This table collects 18 crystals of space group R3c together with their band gaps. The values come from calculations with r2SCAN+rVV10, run in VASP. Keep in mind that the structures were first relaxed with PBEsol, and only then were the values calculated with another method. The mean atomic mass is worked out from the formula, not from the calculations.

| crystal | mean atomic mass (u) | band gap (eV) |
|---|---|---|
| TiAlO3 | 24.6 | 0.0 |
| LiTaO3 | 47.2 | 4.2 |
| GaInO3 | 46.5 | 2.4 |
| YInO3 | 50.3 | 3.3 |
| GaFeO3 | 34.7 | 1.2 |
| AlBiO3 | 56.8 | 3.3 |
| MgGeSe3 | 66.8 | 0.3 |
| FeSbO3 | 45.1 | 0.9 |
| MgSiSe3 | 57.9 | 0.6 |
| ScFeO3 | 29.8 | 0.0 |
| LiNbO3 | 29.6 | 3.9 |
| AlInO3 | 38.0 | 3.1 |
| ScTiO3 | 28.2 | 0.0 |
| GaBiO3 | 65.3 | 3.5 |
| LuAlO3 | 50.0 | 6.1 |
| TiInO3 | 42.1 | 0.0 |
| ScInO3 | 41.6 | 3.4 |
| ScAlO3 | 24.0 | 5.3 |

If you compare the mean atomic mass with the band gap, no clear pattern shows up in this table. For YInO3, the mean atomic mass is 50.3 u and the band gap is 3.3 eV. For LuAlO3, the mean atomic mass is close at 50.0 u, but the band gap is clearly different at 6.1 eV. The 3 crystals that contain titanium have a mean band gap of 0.0 eV. For the others, the mean is 2.8 eV.